### The maximum shift of a host atom and defect formation energy of selected point defects in crystals that contain copper, as calculated

The table below collects the maximum shift of a host atom and defect formation energy for 13 point defects in crystals that contain copper. Every value comes from an r2SCAN calculation carried out in the unnamed plane-wave code.

| crystal | crystal structure | defect | max. shift of a host atom (Å) | defect formation energy (eV) |
|---|---|---|---|---|
| ZrTlCuN2 | P-4m2 | Zr interstitial, cell of 41 atoms | 0.81 | −2.6 |
| Al7Cu | P2/m | Cu-on-Al antisite (site 5 of 5), cell of 32 atoms | 0.10 | −0.3 |
| BaCuN | C2/c | H interstitial, cell of 37 atoms | 0.20 | 0.2 |
| In4CuAg | I422 | In-on-Cu antisite, cell of 24 atoms | 0.15 | 0.3 |
| TlCu2Te2 | I4/mmm | Cu interstitial, cell of 26 atoms | 0.40 | 0.4 |
| Ni4CuAuSn2 | R-3m | Au-on-Ni antisite (next to 1 Au, 3 Cu, 6 Ni and 4 Sn), cell of 32 atoms | 0.18 | 0.7 |
| Cu3AsS4 | P-43m | Cl interstitial, cell of 33 atoms | 2.64 | 1.3 |
| Cu6SnO8 | Fm-3m | Cu interstitial, cell of 31 atoms | 0.06 | 2.0 |
| NiCuPd4Sn2 | Pmmm | Sn vacancy, cell of 31 atoms | 0.17 | 2.2 |
| GaCuS2 | Pmn2_1 | S vacancy (next to 1 Cu and 3 Ga), cell of 31 atoms | 1.21 | 2.5 |
| Zn2InCuSe4 | I-42m | Cu-on-Se antisite, cell of 32 atoms | 0.40 | 3.9 |
| GaInCu2O4 | Pmma | O vacancy (next to 1 Cu, 2 Ga and 1 In), cell of 31 atoms | 0.80 | 4.0 |
| LaGa3Cu | I4mm | La vacancy, cell of 24 atoms | 0.11 | 4.3 |

Of all entries, the La vacancy in LaGa3Cu has the highest defect formation energy, at 4.3 eV, while the Zr interstitial in ZrTlCuN2 has the lowest defect formation energy, at −2.6 eV. There is no evident connection between the maximum shift of a host atom and the defect formation energy of the crystals listed here. With maximum shifts of a host atom of 0.81 Å and 0.80 Å, the Zr interstitial in ZrTlCuN2 and the O vacancy in GaInCu2O4 are almost alike in this respect, yet their defect formation energies differ clearly, at −2.6 eV and 4.0 eV. Splitting the table into the 3 crystals that contain gallium and all others gives mean defect formation energies of 3.6 eV and 0.8 eV, respectively. Defect energies in this data set are for neutral defects, with atoms exchanged with the pure elements.